# Calculated lattice parameter a and density for crystals of space group P-42m

What this table holds is the lattice parameter a and density of 14 crystals of space group P-42m. None of it is measured: every value comes from PBEsol calculations run in SIESTA.

| crystal | a (Å) | density (g/cm³) |
|---|---|---|
| Mg3Cd3Sb4 | 6.7351 | 4.990 |
| ZnCdHg2Te4 | 6.3641 | 7.026 |
| Mg3Cd3As4 | 6.3176 | 4.756 |
| Mg3Cd3P4 | 6.1156 | 3.923 |
| AlGa2InAs4 | 5.7947 | 4.943 |
| Ga4SbAs2P | 5.7667 | 5.042 |
| Si6GeSn | 5.6265 | 3.352 |
| Zn2CdHgS4 | 5.5845 | 5.335 |
| Si14GePb | 5.5499 | 3.267 |
| Si14GeSn | 5.5362 | 2.862 |
| HfSn3O8 | 5.0691 | 8.049 |
| HfTi3O8 | 4.8394 | 6.269 |
| HfGe3O8 | 4.7312 | 7.282 |
| Al2InBN4 | 4.3909 | 4.734 |

HfSn3O8 comes out with the highest density in the table, 8.049 g/cm³, while Si14GeSn has the lowest, 2.862 g/cm³. Knowing the lattice parameter a of a crystal here doesn't tell you much about its density, since the two aren't related in any obvious way. The 3 crystals that contain hafnium have a mean density of 7.200 g/cm³, while the others average 4.566 g/cm³. Take Mg3Cd3P4 3.923 g/cm³, Mg3Cd3As4 4.756 g/cm³, Mg3Cd3Sb4 4.990 g/cm³: only one element changes, down its group, and the density climbs steadily along the way. With lattice parameters a of 5.5845 Å and 5.5362 Å, Zn2CdHgS4 and Si14GeSn are practically level, while their densities, 5.335 g/cm³ and 2.862 g/cm³, differ clearly.